**Crystals that contain chromium and their degree of spin polarisation near the Fermi level and mean nearest-neighbour distance**

Calculations with r2SCAN in VASP gave the degree of spin polarisation near the Fermi level and mean nearest-neighbour distance of 14 crystals that contain chromium. The table shows the results.

```json
[
  {"crystal": "BaCrO3 (cubic perovskite)", "degree of spin polarisation (%)": 100.00, "mean nearest-neighbour distance (Å)": 2.12},
  {"crystal": "Sr2CrO4 (I4/mmm)", "degree of spin polarisation (%)": 100.00, "mean nearest-neighbour distance (Å)": 2.09},
  {"crystal": "Cr2TlBiO6 (Pmm2)", "degree of spin polarisation (%)": 100.00, "mean nearest-neighbour distance (Å)": 1.97},
  {"crystal": "CrCo2Ge (Heusler)", "degree of spin polarisation (%)": 94.43, "mean nearest-neighbour distance (Å)": 2.46},
  {"crystal": "ZrCr2CN2 (I4mm)", "degree of spin polarisation (%)": 65.57, "mean nearest-neighbour distance (Å)": 2.07},
  {"crystal": "CrAl2FeCo4 (R-3m)", "degree of spin polarisation (%)": 53.45, "mean nearest-neighbour distance (Å)": 2.44},
  {"crystal": "TaCr2CN2 (Amm2)", "degree of spin polarisation (%)": 46.95, "mean nearest-neighbour distance (Å)": 2.09},
  {"crystal": "Cr3NiAs4 (P-3m1)", "degree of spin polarisation (%)": 46.48, "mean nearest-neighbour distance (Å)": 2.52},
  {"crystal": "CrIr3 (Cu3Au type)", "degree of spin polarisation (%)": 38.84, "mean nearest-neighbour distance (Å)": 2.70},
  {"crystal": "HfTiCrN3 (Imm2)", "degree of spin polarisation (%)": 25.64, "mean nearest-neighbour distance (Å)": 2.12},
  {"crystal": "V4CrN5 (I4/m)", "degree of spin polarisation (%)": 21.53, "mean nearest-neighbour distance (Å)": 2.01},
  {"crystal": "Zr4CrN5 (I4/m)", "degree of spin polarisation (%)": 17.55, "mean nearest-neighbour distance (Å)": 2.21},
  {"crystal": "NbCrSi3C5 (P3m1)", "degree of spin polarisation (%)": 17.24, "mean nearest-neighbour distance (Å)": 1.92},
  {"crystal": "Hf3Cr3C4 (P3m1)", "degree of spin polarisation (%)": 11.07, "mean nearest-neighbour distance (Å)": 2.12}
]
```

TaCr2CN2 and Cr3NiAs4 have nearly the same degree of spin polarisation near the Fermi level, 46.95 % and 46.48 %. Their mean nearest-neighbour distance differs clearly: 2.09 Å against 2.52 Å. In this set, the mean nearest-neighbour distance does not follow the degree of spin polarisation near the Fermi level in any clear way. A mean degree of spin polarisation near the Fermi level of 100.00 % holds for the 3 crystals that contain oxygen. The other crystals have a mean degree of spin polarisation near the Fermi level of 39.89 %.